For 7 crystals that contain silicon, the formation energy, density and volume per atom given here were calculated with SevenNet-0, using SevenNet.

```
crystal             formation energy (eV/atom)  density (g/cm³)  volume per atom (Å³)
Hf2Si3N5 (I4/mmm)                        -0.71              8.5                 10.01
Mg4SiGeO8 (P3m1)                         -2.55              3.5                 11.09
Co2Pt2Si3Ge (Pm)                         -0.58              9.9                 13.88
PdPtRu2Si2 (P-6m2)                       -0.42             11.2                 13.89
ZrSi3O8 (Pm)                             -2.72              2.9                 14.39
MoSiGe (I4mm)                            -0.38              7.5                 14.44
SiO2 (Fd-3m)                             -2.83              1.9                 17.28
```

The formation energy ranges from -2.83 eV/atom for SiO2 to -0.38 eV/atom for MoSiGe. For most pairs of crystals in the table, the one with the higher formation energy also has the higher density. MoSiGe and Co2Pt2Si3Ge illustrate that the relation is not strict: MoSiGe has the higher formation energy of the two (-0.38 eV/atom against -0.58 eV/atom), yet the lower density (7.5 g/cm³ against 9.9 g/cm³). The 3 crystals that contain oxygen have a mean formation energy of -2.70 eV/atom, against -0.52 eV/atom for the remaining entries.